**Crystals of space group Pmm2: minimum direct gap, density and mean nearest-neighbour distance**

Using VASP with HSE06, minimum direct gap, density and mean nearest-neighbour distance were computed for 10 crystals of space group Pmm2, and these values make up the table below. Unlike the other columns, the mean atomic mass comes from the chemical formula, not from the calculations.

```
crystal    minimum direct gap (eV)  density (g/cm³)  mean nearest-neighbour distance (Å)  mean atomic mass (u)
Al3InP4                      2.222             3.07                                2.386                    40
AlGaAsP                      2.174             3.89                                2.398                    51
Al3InAs4                     2.023             4.27                                2.476                    62
Al3InSb4                     1.663             4.62                                2.688                    85
Al5Sb3Te3                    1.603             4.31                                2.625                    80
Si7Ge                        1.286             2.75                                2.356                    34
GaInAsP                      1.129             4.99                                2.458                    73
GaBAsP                       1.119             4.64                                2.144                    47
Si7Sn                        0.960             3.03                                2.378                    39
SiGe2Sn                      0.524             4.87                                2.492                    73
```

The density ranges from 2.75 g/cm³ for Si7Ge up to 4.99 g/cm³ for GaInAsP. As a rule, though not without exceptions, a higher density goes together with a higher mean atomic mass in this table. GaInAsP runs against this trend. Its density is higher than that of Al3InSb4 (4.99 g/cm³ against 4.62 g/cm³), yet its mean atomic mass is lower (73 u against 85 u). Why is Al3InSb4 less dense than GaInAsP despite its heavier atoms? Each atom occupies more space (30.7 Å³ against 24.2 Å³), and since density is mean atomic mass over volume per atom, this outweighs the extra mass. We find a further exception in GaBAsP and Al3InAs4. Although GaBAsP has the higher density of the two, 4.64 g/cm³ compared with 4.27 g/cm³, its mean atomic mass (47 u) is lower than that of Al3InAs4 (62 u). The larger volume per atom of Al3InAs4 explains the result: 24.1 Å³, compared with 16.7 Å³ for GaBAsP. Density being mean atomic mass over volume per atom, Al3InAs4 ends up less dense although its atoms are heavier. For Al3InSb4 the density is 4.62 g/cm³, for GaBAsP it is 4.64 g/cm³, nearly equal. Their mean atomic mass, however, is 85 u and 47 u respectively. Among the crystals, 3 contain silicon. Their mean density is 3.55 g/cm³, while that of the others is 4.26 g/cm³. Going down a group for a single element gives the series Al3InP4 3.07 g/cm³, Al3InAs4 4.27 g/cm³, Al3InSb4 4.62 g/cm³, along which the density increases at every step.